For 11 crystals of three elements, the net spin moment per atom and formation energy were calculated with PBE+U using VASP. The results are tabulated below.

```
crystal   structure  net moment per atom (μB)  formation energy (eV/atom)
Mn3Rh2O8       Cmce                     0.846                      −1.558
Fe2SiO5      Cmc2_1                     0.000                      −2.144
Eu2CdAg2     P4/mbm                     2.904                      −0.318
GdBS3        Pna2_1                     0.000                      −1.512
Eu2CuHg8     P4/mmm                     1.320                      −0.260
Gd2NiAs2   P6_3/mmc                     2.842                      −1.207
Cr4CdO9        P4/n                     0.571                      −1.749
Mn2Tl3F7     I4/mmm                     0.000                      −2.501
NaCr4O8          P1                     0.692                      −2.114
Cr2SeO6    P4_2/mnm                     0.000                      −1.743
NaCr4F13        I-4                     0.000                      −2.836
```

A larger net spin moment per atom tended to go with a higher formation energy. An exception appeared between NaCr4O8 and GdBS3. The net spin moment per atom was 0.692 μB for NaCr4O8 and 0.000 μB for GdBS3, but the formation energy was −2.114 eV/atom and −1.512 eV/atom, so the formation energy of NaCr4O8 was lower. Averaged over the 4 crystals that contain chromium, the formation energy was −2.111 eV/atom, against −1.357 eV/atom for the rest.